# Volume per atom, maximum zone-centre phonon frequency without LO shift and band gap of crystals that contain oxygen

The volume per atom, maximum zone-centre phonon frequency without LO shift and band gap of 6 crystals that contain oxygen, calculated at the RPBE level with the unnamed plane-wave code, are listed in the table.

| crystal | structure | volume per atom (Å³) | max. phonon at Γ, no LO shift (cm⁻¹) | band gap (eV) |
|---|---|---|---|---|
| Li8Te3O | Pm-3m | 19.561 | 464.60 | 1.7 |
| BaCaHfTiO6 | F-43m | 13.685 | 782.17 | 2.5 |
| BaHfTiSnO6 | F-43m | 13.900 | 758.11 | 2.4 |
| Li8Se3O | Pm-3m | 16.030 | 514.86 | 2.5 |
| BaTiO3 | R3m | 14.009 | 567.40 | 2.9 |
| ZrO2 | P4_2/mnm | 13.331 | 730.77 | 3.6 |

The upper end of the maximum zone-centre phonon frequency without LO shift range is occupied by BaCaHfTiO6 (782.17 cm⁻¹) and the lower end by Li8Te3O (464.60 cm⁻¹). A higher maximum zone-centre phonon frequency without LO shift is generally accompanied by a smaller volume per atom, although the trend is not strict. One counterexample is found in BaCaHfTiO6, whose maximum zone-centre phonon frequency without LO shift is higher than that of ZrO2 (782.17 cm⁻¹ against 730.77 cm⁻¹) while its volume per atom is larger (13.685 Å³ against 13.331 Å³). For the 3 crystals that contain titanium, the maximum zone-centre phonon frequency without LO shift averages 702.56 cm⁻¹, against 570.08 cm⁻¹ for all other entries.